**Calculated maximum atomic spin moment and density of states near the Fermi level of films that contain aluminium**

For 13 films that contain aluminium, the table shows maximum atomic spin moment and density of states near the Fermi level. These are results of PBEsol calculations run in Quantum ESPRESSO.

\begin{tabular}{lrrrr}
\hline
crystal & crystal structure & film & max. spin moment of an atom (μB) & DOS within 0.2 eV of the Fermi level (states/eV per atom) \\
\hline
TiAlO3(11-20) & R3c & 9.9 Å & 0.7 & 0.40 \\
TiAl2Cu3(100) & – & 11 Å, Ti at the surface & 0.9 & 0.53 \\
AlFe4Si2(001) & – & 10 Å, Si at the surface & 2.1 & 0.58 \\
MnAl2Cu(110) & P4/mmm & 7.9 Å & 2.8 & 0.59 \\
Al3Fe4(001) & – & 10 Å, Al at the surface & 2.1 & 0.73 \\
V2AlFe3(110) & P4/mmm & 8.0 Å & 0.0 & 0.80 \\
Al2NiPt3(001) & – & 7 Å, Ni at the surface & 0.2 & 0.81 \\
TaMn2Al(110) & Heusler & 4.2 Å & 1.9 & 0.81 \\
ZnAlGa2Co4(110) & – & 8 Å, Zn at the surface & 0.3 & 0.89 \\
AlFe2Co(110) & P4/mmm & 3.9 Å & 2.5 & 0.92 \\
MnAlCo2(110) & Heusler & 6.0 Å & 3.0 & 1.03 \\
AlCoRh(11-20) & P3m1 & 4.0 Å & 1.7 & 1.16 \\
AlCo3Pt2(110) & – & 11 Å, Al at the surface & 1.8 & 1.34 \\
\hline
\end{tabular}

MnAlCo2(110) has the largest maximum atomic spin moment in the table, at 3.0 μB, and V2AlFe3(110) the smallest, at 0.0 μB. No clear pattern links the density of states near the Fermi level to the maximum atomic spin moment among these crystals. The 3 crystals that contain manganese have a mean maximum atomic spin moment of 2.6 μB. The others average 1.2 μB.